We calculated the band gaps of 17 crystals that contain aluminium with PBEsol+U in VASP and give the results in the table. Structural relaxation was done first, with PBEsol, and the calculations here were run on the resulting structures. Unlike the other columns, the mean atomic mass comes from the formula, not from the calculations.

```json
[
  {"crystal": "LuAl2GaO6", "structure": "Cm", "mean atomic mass (u)": 39, "band gap (eV)": 3.14},
  {"crystal": "EuAl3Pt", "structure": "I4mm", "mean atomic mass (u)": 86, "band gap (eV)": 0.00},
  {"crystal": "Al3NO3", "structure": "R-3m", "mean atomic mass (u)": 20, "band gap (eV)": 4.09},
  {"crystal": "AlCuSn2P4", "structure": "I-4", "mean atomic mass (u)": 56, "band gap (eV)": 0.85},
  {"crystal": "Sc3Zn2AlO8", "structure": "R-3m", "mean atomic mass (u)": 30, "band gap (eV)": 3.44},
  {"crystal": "YAl4", "structure": "Imma", "mean atomic mass (u)": 39, "band gap (eV)": 0.00},
  {"crystal": "Zn3AlInO6", "structure": "R3m", "mean atomic mass (u)": 39, "band gap (eV)": 1.81},
  {"crystal": "Al2AsPO8", "structure": "I-4", "mean atomic mass (u)": 24, "band gap (eV)": 4.62},
  {"crystal": "Zn2AlGa3O8", "structure": "R-3m", "mean atomic mass (u)": 35, "band gap (eV)": 3.00},
  {"crystal": "Sr2VAlO6", "structure": "P4/mmm", "mean atomic mass (u)": 35, "band gap (eV)": 0.00},
  {"crystal": "AlFeF5", "structure": "Immm", "mean atomic mass (u)": 25, "band gap (eV)": 3.75},
  {"crystal": "MgAl2Se4", "structure": "spinel", "mean atomic mass (u)": 56, "band gap (eV)": 1.69},
  {"crystal": "Ba2NbAlO6", "structure": "P4/mmm", "mean atomic mass (u)": 49, "band gap (eV)": 0.28},
  {"crystal": "EuAl2GaPt", "structure": "I4mm", "mean atomic mass (u)": 94, "band gap (eV)": 0.00},
  {"crystal": "Sr2NbAlO6", "structure": "P4/mmm", "mean atomic mass (u)": 39, "band gap (eV)": 2.29},
  {"crystal": "MgZnAl4Se8", "structure": "F-43m", "mean atomic mass (u)": 59, "band gap (eV)": 1.67},
  {"crystal": "ZnAl2Se4", "structure": "spinel", "mean atomic mass (u)": 62, "band gap (eV)": 1.64}
]
```

Crystals with a higher mean atomic mass mostly have a smaller band gap, though not in every case. One case against the tendency: MgAl2Se4 has a mean atomic mass of 56 u and Sr2VAlO6 one of 35 u, but the band gap of MgAl2Se4 (1.69 eV) is larger than that of Sr2VAlO6 (0.00 eV). MgZnAl4Se8 and YAl4 also go against the trend. MgZnAl4Se8 has the higher mean atomic mass (59 u against 39 u), yet its band gap is larger (1.67 eV against 0.00 eV).